Calculated with r2SCAN in the unnamed code, the formation energy, birefringence and volume per atom of 6 crystals of four elements are collected in the table below.

```
crystal    structure  formation energy (eV/atom)  birefringence, extraordinary less ordinary index  volume per atom (Å³)
LuScB2O6         R-3                      -3.305                                             -0.08                  10.6
YScNb2O8         I-4                      -3.388                                             -0.09                  11.6
Sc2AlGaN4        I-4                      -1.421                                             -0.02                  12.6
K2TaNbO6      P4/mmm                      -2.847                                              0.00                  12.7
K2TaNbO6       Fm-3m                      -2.847                                              0.00                  12.7
Ba2ZrTiO6      Fm-3m                      -3.505                                              0.00                  13.7
```

Where the volume per atom is larger, the birefringence is usually higher too. Compare YScNb2O8 with LuScB2O6: the volume per atom is 11.6 Å³ against 10.6 Å³, while the birefringence is -0.09 against -0.08, so YScNb2O8 has the lower birefringence despite the larger volume per atom.